Crystals that contain oxygen and their net spin moments per atom

Below you'll find 13 crystals that contain oxygen with their net spin moments per atom. These are calculated values. The method was PBE0, run in VASP. The structures were not relaxed with the method used here. That step was done with PBEsol. Unlike the other columns, the mean atomic mass is fixed by the formula.

\begin{tabular}{lrrr}
\hline
crystal & structure & net moment per atom (μB) & mean atomic mass (u) \\
\hline
Gd2SeO2 & P-3m1 & 2.80 & 85 \\
LaGdO3 & P3m1 & 1.40 & 69 \\
LaGd2YO6 & P3m1 & 1.40 & 64 \\
GdYO3 & P3m1 & 1.40 & 59 \\
Mn3Hg2O8 & C2/m & 0.69 & 53 \\
ScMn2BiO6 & R3 & 0.80 & 46 \\
MnSnO3 & R-3 & 0.00 & 44 \\
CdFe2O4 & I4\_1/amd & 0.00 & 41 \\
NdPO4 & P6\_222 & 0.50 & 40 \\
Mn3Zn2O8 & C2/m & 0.69 & 33 \\
GdB3O6 & C2/c & 0.70 & 29 \\
Na2FeO3 & Cmc2\_1 & 0.00 & 25 \\
LiFePO4 & Fdd2 & 0.57 & 23 \\
\hline
\end{tabular}

The 5 crystals that contain gadolinium have a mean net spin moment per atom of 1.54 μB. The others average 0.41 μB. Crystals with a larger net spin moment per atom mostly have a higher mean atomic mass as well. It is a tendency, not a strict rule. Compare GdB3O6 with MnSnO3. GdB3O6 has the larger net spin moment per atom of the two, 0.70 μB against 0.00 μB. Its mean atomic mass is still lower, 29 u against 44 u.